The 8 crystals of space group R-3m in this table are compared by band gap and volume per atom. The calculations used r2SCAN and were run in GPAW.

```
crystal   band gap (eV)  volume per atom (Å³)
TiMo2B6            0.00                   8.7
Ge2B13             0.00                   9.3
HfZn3Ga3           0.00                  17.8
Cd                 0.00                  21.7
NaCuBr2            1.77                  22.5
CaGa2As2           0.19                  23.1
NaAgBr2            2.78                  25.4
NaAuBr2            1.33                  25.4
```

The members of the series NaCuBr2 1.77 eV, NaAgBr2 2.78 eV, NaAuBr2 1.33 eV differ in a single element, taken from successive periods of one group. Their band gaps go up at some steps and down at others. There is a general tendency for the volume per atom to be larger where the band gap is larger.

The tendency does not hold for NaCuBr2 and CaGa2As2. The band gap of NaCuBr2, 1.77 eV, is larger than that of CaGa2As2, 0.19 eV, but its volume per atom, 22.5 Å³, is smaller than the 23.1 Å³ of CaGa2As2. Among the 3 crystals that contain bromine, the band gap averages 1.96 eV, and among the others it averages 0.04 eV.